**Elastic constant C11 and lattice parameter a in crystals of space group P-62m that contain ruthenium**

Here we collect the elastic constant C11 and lattice parameter a of 8 crystals of space group P-62m that contain ruthenium. The values come from calculations with PET-OMat-S, run in UPET.

```
crystal      C11 (GPa)   a (Å)
NiRu2              419  4.6176
RuWSi              441  6.1897
AlRu3W3Si2         385  6.2062
VRuSi              335  6.3167
PdRuSi             258  6.3205
NbRuB              433  6.3306
AlRuW              313  6.3373
Sc3Al3Ga2Ru        160  6.7095
```

The lattice parameter a and the elastic constant C11 tend to move in opposite directions. A larger lattice parameter a usually goes with a lower elastic constant C11. NbRuB and AlRu3W3Si2 break the pattern. The lattice parameter a is 6.3306 Å for NbRuB and 6.2062 Å for AlRu3W3Si2. The elastic constant C11 is 433 GPa for NbRuB and 385 GPa for AlRu3W3Si2, so that of NbRuB is higher.

The lattice parameter a is largest for Sc3Al3Ga2Ru, at 6.7095 Å. It is smallest for NiRu2, at 4.6176 Å. With 6.3205 Å and 6.3306 Å, PdRuSi and NbRuB hardly differ in lattice parameter a. In elastic constant C11 they clearly do, with 258 GPa and 433 GPa.